# Point defects in crystals that contain nitrogen compared by maximum atomic spin moment, defect formation energy and maximum shift of a host atom

Using PBEsol as implemented in VASP, we obtain the maximum atomic spin moment, defect formation energy and maximum shift of a host atom of 9 point defects in crystals that contain nitrogen, shown in the table.

```
crystal	crystal structure	defect	max. spin moment of an atom (μB)	defect formation energy (eV)	max. shift of a host atom (Å)
HfSi2Ge2SnN8	P1	Si vacancy (site 2 of 2), cell of 27 atoms	0.50	9.3	0.47
AlGa2N3	P3m1	Ga vacancy (site 2 of 4), cell of 47 atoms	0.46	7.5	0.24
YAl4GaN6	Cm	N interstitial, cell of 37 atoms	0.36	3.0	0.63
Li12WMoN8	P-4m2	N vacancy (next to 6 Li and 1 Mo), cell of 43 atoms	0.34	3.7	0.14
Al7GaN8	Cm	Al vacancy (site 2 of 7), cell of 31 atoms	0.32	8.9	0.83
Al3GaB2N6	Cm	B vacancy (site 2 of 2), cell of 35 atoms	0.31	7.0	0.51
HfSi5N8	I-4	N interstitial, cell of 29 atoms	0.25	2.4	0.86
Mg2GeSnN4	Pc	N vacancy (site 2 of 4), cell of 31 atoms	0.18	2.7	0.18
ScAl5N6	Cm	N vacancy (site 2 of 6), cell of 35 atoms	0.18	4.4	0.13
```

We find no clear connection between the maximum atomic spin moment and the maximum shift of a host atom of these crystals. The largest maximum shift of a host atom belongs to the N interstitial in HfSi5N8, with 0.86 Å. At the other end, the maximum shift of a host atom of the N vacancy in ScAl5N6 is smallest, with 0.13 Å. Each defect is neutral, and its energy refers to exchange of atoms with the pure elements.